The density and volume per atom shown here for 6 crystals of space group Cmcm are calculated values. SIESTA was used, with PBEsol as the method. The mean atomic mass is not a calculated result but follows from the formula.

```
crystal     density (g/cm³)  volume per atom (Å³)  mean atomic mass (u)
TiPO4                   3.7                10.611                 23.81
Al2SnO5                 4.7                11.264                 31.58
YSc2N3                  5.0                12.316                 36.81
Zr3N2O3                 5.1                14.201                 43.71
CuAgAu2Sn2             11.8                18.798                133.80
Cu2Pt                  14.0                12.708                107.39
```

A tendency can be seen for the density to be higher in crystals whose mean atomic mass is higher. This does not hold for every pair. CuAgAu2Sn2 has a higher mean atomic mass than Cu2Pt (133.80 u against 107.39 u), but a lower density (11.8 g/cm³ against 14.0 g/cm³). Although the atoms of CuAgAu2Sn2 are heavier on average, CuAgAu2Sn2 has the lower density. The explanation lies in the volume per atom, which is 18.798 Å³ for CuAgAu2Sn2 and 12.708 Å³ for Cu2Pt. Density being mass per volume, the extra room more than makes up for the higher mass. Averaged over the 3 crystals that contain oxygen, the density is 4.5 g/cm³. For the remaining crystals, the average is 10.3 g/cm³.